### Data on phosphorus-doped crystals: maximum atomic spin moment, gap between filled and empty levels and change in volume per atom

Listed here are 9 phosphorus-doped crystals together with their maximum atomic spin moment, gap between filled and empty levels and change in volume per atom, which were computed with r2SCAN using VASP.

```json
[
  {"crystal": "NaNO2", "crystal structure": "Imm2", "defect": "P-doped, cell of 32 atoms", "max. spin moment of an atom (μB)": 0.23, "gap between filled and empty levels (eV)": 0.643, "change in volume (%)": 6.60},
  {"crystal": "Tl3AsSe3", "crystal structure": "R3m", "defect": "P-doped, cell of 28 atoms", "max. spin moment of an atom (μB)": 0.24, "gap between filled and empty levels (eV)": 0.200, "change in volume (%)": -0.90},
  {"crystal": "NaO", "crystal structure": "P-62m", "defect": "P-doped, cell of 36 atoms", "max. spin moment of an atom (μB)": 0.28, "gap between filled and empty levels (eV)": 0.000, "change in volume (%)": 6.16},
  {"crystal": "Li3SbTe4", "crystal structure": "P-43m", "defect": "P-doped, cell of 32 atoms", "max. spin moment of an atom (μB)": 0.29, "gap between filled and empty levels (eV)": 0.000, "change in volume (%)": -2.17},
  {"crystal": "Mg4Te3Se", "crystal structure": "P-4m2", "defect": "P-doped, cell of 32 atoms", "max. spin moment of an atom (μB)": 0.31, "gap between filled and empty levels (eV)": 0.641, "change in volume (%)": -0.31},
  {"crystal": "Ti2N2O", "crystal structure": "Cmc2_1", "defect": "P-doped, cell of 30 atoms", "max. spin moment of an atom (μB)": 0.34, "gap between filled and empty levels (eV)": 0.934, "change in volume (%)": 1.50},
  {"crystal": "HfSnS4", "crystal structure": "Imma", "defect": "P-doped, cell of 24 atoms", "max. spin moment of an atom (μB)": 0.34, "gap between filled and empty levels (eV)": 0.725, "change in volume (%)": 1.74},
  {"crystal": "AlHO2", "crystal structure": "Pa-3", "defect": "P-doped, cell of 32 atoms", "max. spin moment of an atom (μB)": 0.37, "gap between filled and empty levels (eV)": 1.543, "change in volume (%)": 13.64},
  {"crystal": "GeSn3O8", "crystal structure": "Immm", "defect": "P-doped, cell of 24 atoms", "max. spin moment of an atom (μB)": 0.40, "gap between filled and empty levels (eV)": 0.745, "change in volume (%)": 6.27}
]
```

Of all the crystals in the table, P-doped GeSn3O8 shows the largest maximum atomic spin moment (0.40 μB) and P-doped NaNO2 the smallest (0.23 μB). In general, a larger maximum atomic spin moment goes along with a larger gap between filled and empty levels in this set. The tendency does not hold for every pair. P-doped Li3SbTe4 has the larger maximum atomic spin moment (0.29 μB against 0.23 μB for P-doped NaNO2), yet its gap between filled and empty levels of 0.000 eV is smaller than that of P-doped NaNO2, at 0.643 eV.